## Computed density of states near the Fermi level and Fermi velocity of crystals of three elements

This table holds density of states near the Fermi level and Fermi velocity of 14 crystals of three elements. None of it is measured. I calculated everything with PBE in FLEUR. The geometries come from an earlier PBEsol relaxation. The mean atomic mass follows from the formula alone.

| crystal | mean atomic mass (u) | DOS within 0.2 eV of the Fermi level (states/eV per atom) | mean Fermi velocity (×10⁵ m/s) |
|---|---|---|---|
| TiCuPt (half-Heusler) | 102.16 | 1.34 | 2.77 |
| CoNiPt (I4mm) | 104.24 | 1.08 | 3.29 |
| V2SeS (P-6m2) | 53.23 | 0.86 | 3.06 |
| NbAl2Co (I-4m2) | 51.45 | 0.76 | 2.70 |
| LaMnAu2 (P4/mmm) | 146.95 | 0.65 | 4.42 |
| NbAl2Ir (I-4m2) | 84.77 | 0.64 | 3.27 |
| CrMoC2 (R-3m) | 42.99 | 0.52 | 3.77 |
| CoAuB2 (Amm2) | 69.38 | 0.46 | 2.95 |
| TaMoN2 (P-6m2) | 76.23 | 0.45 | 4.80 |
| MgZrBi2 (R-3m) | 133.37 | 0.43 | 4.89 |
| CuAuSb2 (P-3m1) | 126.01 | 0.42 | 8.10 |
| La2CCl (R-3m) | 81.32 | 0.39 | 4.88 |
| B2SbN (R3m) | 39.35 | 0.20 | 4.64 |
| TaCo2Cu (P4/mmm) | 90.59 | 0.17 | 4.19 |

- TiCuPt has the highest density of states near the Fermi level in the table, 1.34 states/eV per atom. TaCo2Cu has the lowest, 0.17 states/eV per atom.
- Crystals with a higher density of states near the Fermi level mostly have a lower Fermi velocity.
- One exception: MgZrBi2 has a higher density of states near the Fermi level than TaCo2Cu, 0.43 states/eV per atom against 0.17 states/eV per atom, but its Fermi velocity is higher, 4.89 ×10⁵ m/s against 4.19 ×10⁵ m/s.
- CoNiPt and CoAuB2 break the tendency too. CoNiPt has the higher density of states near the Fermi level (1.08 states/eV per atom against 0.46 states/eV per atom), yet its Fermi velocity is higher (3.29 ×10⁵ m/s against 2.95 ×10⁵ m/s).